## Longitudinal speed of sound and lattice parameter a of crystals of space group Pmmm that contain nickel

Here we compare 10 crystals of space group Pmmm that contain nickel by their longitudinal speed of sound and lattice parameter a. Every value comes from a SevenNet-0 calculation in SevenNet.

```
crystal     longitudinal speed of sound (km/s)  a (Å)
CoNiPd4Sn2                                 4.5  3.972
BaSrCoNiO5                                 5.2  3.741
MnFe2Ni5                                   5.0  3.586
MnFe2CoNi4                                 4.9  3.567
Fe2Ni5Pd                                   5.1  3.536
Fe2CoNi5                                   5.2  3.495
VFeCoNi                                    5.1  3.437
MnZnNiRh                                   4.4  3.099
CoNiMo2                                    5.7  2.584
FeCoNi2                                    4.9  2.489
```

Knowing the lattice parameter a of a crystal here tells us little about its longitudinal speed of sound. The lattice parameter a ranges from 2.489 Å for FeCoNi2 up to 3.972 Å for CoNiPd4Sn2.